The table below lists shear modulus, volume per atom and transverse speed of sound for 9 crystals of three elements, all calculated with PBEsol in VASP.

```
crystal          structure  shear modulus (GPa)  volume per atom (Å³)  transverse speed of sound (km/s)
Ga3BAs4              P-43m                52.49                  20.2                             3.132
Mg3Hg2S5             I-4m2                16.99                  23.7                             1.954
Al3P2N               I-4m2                53.94                  16.4                             4.518
AgNO3                 R-3c                 9.94                  12.7                             1.496
MgZn3O4              Pm-3m                82.46                   9.7                             3.674
In2PBr              Pmn2_1                14.07                  26.6                             1.628
Ti2Si3C5               R3m                77.08                  11.3                             4.681
CsZnCl3   cubic perovskite                22.08                  24.4                             2.306
Si2SnC3             Cmc2_1               144.65                  11.9                             5.434
```

There is a general tendency for a larger volume per atom to come with a lower shear modulus. Compare CsZnCl3 with AgNO3: volume per atom is 24.4 Å³ and 12.7 Å³, shear modulus is 22.08 GPa and 9.94 GPa. So CsZnCl3 has the larger volume per atom but the higher shear modulus.